**Worked example: mean nearest-neighbour distance and formation energy of crystals of space group Immm**

In this exercise we work with 12 crystals of space group Immm, whose mean nearest-neighbour distance and formation energy were computed at the PBE level in VASP 6.6.1. Keep in mind that the mean atomic mass follows from the formula alone.

| crystal | mean nearest-neighbour distance (Å) | formation energy (eV/atom) | mean atomic mass (u) |
|---|---|---|---|
| ZrSi2SnO8 | 1.86 | -2.41 | 32.84 |
| HfW3O8 | 2.01 | -2.21 | 71.50 |
| Mg3Zn2O5 | 2.12 | -2.16 | 28.37 |
| Sr2CuO3 | 2.16 | -2.09 | 47.80 |
| Ca2Zn3O5 | 2.09 | -1.88 | 35.63 |
| ScTi2N3 | 2.14 | -1.79 | 30.45 |
| Y2Sc3N5 | 2.30 | -1.78 | 38.27 |
| Sc2AlAs3 | 2.68 | -0.90 | 56.94 |
| Ba3SrBi2 | 3.62 | -0.79 | 152.93 |
| Ag3BrCl2 | 2.80 | -0.42 | 79.07 |
| Au2Pd3 | 2.83 | -0.07 | 142.64 |
| LuBi2N3 | 2.45 | -0.03 | 105.83 |

If the rows are compared pairwise, the one with the higher formation energy usually also has the larger mean nearest-neighbour distance. LuBi2N3 runs against this trend. Its formation energy is higher than that of Ba3SrBi2 (-0.03 eV/atom against -0.79 eV/atom), yet its mean nearest-neighbour distance is smaller (2.45 Å against 3.62 Å). Of all entries, Ba3SrBi2 shows the largest mean nearest-neighbour distance (3.62 Å), while ZrSi2SnO8 shows the smallest (1.86 Å).